We calculated the density and volume per atom of 14 crystals that contain gallium at the PBE level with the unnamed plane-wave code. The values are listed in the table below. The mean atomic mass is fixed by the chemical formula and is therefore not a result of the calculations.

<table>
<tr><th>crystal</th><th>structure</th><th>mean atomic mass (u)</th><th>density (g/cm³)</th><th>volume per atom (Å³)</th></tr>
<tr><td>Cs2Ga</td><td>P6/mmm</td><td>112</td><td>3.5</td><td>52.9</td></tr>
<tr><td>GaSe5</td><td>P6/mmm</td><td>77</td><td>3.1</td><td>41.2</td></tr>
<tr><td>ScGa5S</td><td>P6/mmm</td><td>61</td><td>2.6</td><td>39.0</td></tr>
<tr><td>GaIn3SbN</td><td>P-6m2</td><td>92</td><td>4.1</td><td>37.0</td></tr>
<tr><td>GaSi2S2</td><td>P4_2/mnm</td><td>38</td><td>2.1</td><td>30.7</td></tr>
<tr><td>GaAsSe2</td><td>P6/mmm</td><td>76</td><td>6.0</td><td>21.0</td></tr>
<tr><td>AlGa5P6</td><td>P31m</td><td>47</td><td>3.7</td><td>20.9</td></tr>
<tr><td>CrGaPd3</td><td>cubic perovskite</td><td>88</td><td>7.6</td><td>19.4</td></tr>
<tr><td>Al3GaIr</td><td>Pm-3m</td><td>69</td><td>5.9</td><td>19.3</td></tr>
<tr><td>Ga2H</td><td>Pn-3m</td><td>47</td><td>5.2</td><td>15.1</td></tr>
<tr><td>Nb2Ga3C3</td><td>Pm-3m</td><td>54</td><td>6.2</td><td>14.4</td></tr>
<tr><td>Ga3N2</td><td>R-3m</td><td>47</td><td>6.8</td><td>11.6</td></tr>
<tr><td>GaH6</td><td>P-62m</td><td>11</td><td>1.6</td><td>11.1</td></tr>
<tr><td>Al5GaN6</td><td>P3m1</td><td>24</td><td>3.7</td><td>10.8</td></tr>
</table>

As a rule, though not in every case, the mean atomic mass is higher for crystals whose volume per atom is larger. A comparison of ScGa5S and CrGaPd3 runs against this tendency. ScGa5S has the larger volume per atom of the two (39.0 Å³ against 19.4 Å³), while its mean atomic mass (61 u) is lower than that of CrGaPd3 (88 u). Across the table, the volume per atom is largest for Cs2Ga (52.9 Å³) and smallest for Al5GaN6 (10.8 Å³).

Volumes obtained with PBE tend to be somewhat larger than measured values, so the corresponding densities are slightly underestimated.